**Crystals that contain gallium: effective electron mass, density and effective hole mass**

The values in the following table, the effective electron mass, density and effective hole mass of 9 crystals that contain gallium, were obtained from PBE calculations in VASP 6.6.1.

| crystal | electron mass (mₑ) | density (g/cm³) | hole mass (mₑ) |
|---|---|---|---|
| Al5GaSb4AsP (Pm) | 0.117 | 4.0 | 0.159 |
| ZnAlGaSe4 (I-4) | 0.164 | 4.5 | 0.365 |
| SrLuGaO4 (I4mm) | 0.334 | 7.4 | 1.496 |
| ZnAl3GaCdO8 (P-1) | 0.280 | 5.1 | 1.308 |
| Al2Ga2SbAs3 (Cmm2) | 0.040 | 4.4 | 0.098 |
| GaCuPCl (R3m) | 0.166 | 3.9 | 0.356 |
| Sc2GaInCd2C4 (I-42m) | 0.202 | 5.5 | 0.980 |
| Al3GaH12 (R-3m) | 0.450 | 1.4 | 0.631 |
| GaInB2N4 (P3m1) | 0.312 | 5.6 | 0.691 |

The highest density belongs to SrLuGaO4 (7.4 g/cm³) and the lowest to Al3GaH12 (1.4 g/cm³). The density and the effective hole mass largely go together: a higher density usually comes with a larger effective hole mass.

One exception is Al2Ga2SbAs3, which has a higher density than Al3GaH12 (4.4 g/cm³ against 1.4 g/cm³) but a smaller effective hole mass (0.098 mₑ against 0.631 mₑ). Averaged over the 5 crystals that contain aluminium, the density comes to 3.9 g/cm³. For the remaining crystals the mean is 5.6 g/cm³.